Here are 7 point defects in crystals that contain silicon with their defect formation energy and maximum shift of a host atom. None of these numbers were measured. They come from SevenNet-0 calculations run in SevenNet.

\begin{tabular}{lrrrr}
\hline
crystal & crystal structure & defect & defect formation energy (eV) & max. shift of a host atom (Å) \\
\hline
CoNi3MoSi7 & R3m & Co interstitial, cell of 37 atoms & -0.50 & 2.45 \\
Si2GeSn3 & P3m1 & Ge-on-Si antisite (next to 4 Sn), cell of 24 atoms & -0.27 & 0.06 \\
Rh3Si2 & P-3m1 & Rh vacancy (11-fold site), −1\% biaxial strain in the (0001) plane, cell of 29 atoms & 0.03 & 0.08 \\
LaSi & Pnma & La vacancy, cell of 31 atoms & 0.48 & 0.15 \\
SnSiO4 & Cmmm & O interstitial, cell of 25 atoms & 1.57 & 0.73 \\
Ni8Si3Ge & Pm & Si vacancy (site 3 of 3), cell of 23 atoms & 2.26 & 0.16 \\
SiSn3O8 & Cmmm & O vacancy (next to 1 Si), cell of 23 atoms & 3.90 & 0.75 \\
\hline
\end{tabular}

The Co interstitial in CoNi3MoSi7 has the largest maximum shift of a host atom in the table, at 2.45 Å. The Ge-on-Si antisite in Si2GeSn3 has the smallest, at 0.06 Å. Does the maximum shift of a host atom follow the defect formation energy here? Not in any clear way.